Sheets that contain tellurium: minimum direct gap and electron affinity

The table below collects the minimum direct gap and electron affinity of 8 sheets that contain tellurium, all of them calculated with PBE+D3(BJ) in GPAW.

```
crystal                                    form  minimum direct gap (eV)  electron affinity (eV)
MoTe2                   turned 180°, Te over Te                    1.204                   3.787
BiSb3Te5Se                         single layer                    0.974                   4.286
ScBi2SbTe4Se2                          2 layers                    0.963                   4.461
BiSbTeSe2                  parallel, Se over Sb                    0.723                   4.637
TeI                                    2 layers                    0.687                   4.696
BiSbTe3        turned 180°, Te over a deeper Te                    0.560                   4.299
Bi5SbTe8Se                             2 layers                    0.471                   4.493
Sb2Te2O                                2 layers                    0.407                   4.112
```

If one sets the minimum direct gap against the electron affinity, no consistent pattern emerges for these crystals. BiSb3Te5Se, with an electron affinity of 4.286 eV, and BiSbTe3, with 4.299 eV, are hardly to be told apart by this measure, but their minimum direct gaps, 0.974 eV and 0.560 eV, are clearly different. The largest minimum direct gap in the table belongs to MoTe2 and the smallest to Sb2Te2O, the two values being 1.204 eV and 0.407 eV.